Calculated ionisation energy and band gap for single layers

Below are the ionisation energy and band gap of 10 single layers. None of these numbers are measured. They come from revTPSS calculations done in VASP 6.6.1. The atomic positions and cell shapes were taken from a prior PBEsol relaxation.

```
crystal  ionisation energy (eV)  band gap (eV)
ScSbS3                     6.06            1.8
Ge4Se3S                    4.29            1.0
AgBr                       6.40            2.0
AlP                        5.41            2.6
As2Se2S                    5.37            1.7
As4SeS5                    5.68            2.0
LiBr                       7.41            5.8
SnSe                       4.18            0.8
As2Se3                     5.25            1.6
GaSbS3                     5.96            1.3
```

In most cases, a crystal whose band gap is larger also has an ionisation energy that is higher. An example that does not fit is AlP against ScSbS3: 2.6 eV against 1.8 eV in band gap, but 5.41 eV against 6.06 eV in ionisation energy, so the ionisation energy of AlP is lower. Looking at the ionisation energy, the range runs from 4.18 eV for SnSe up to 7.41 eV for LiBr.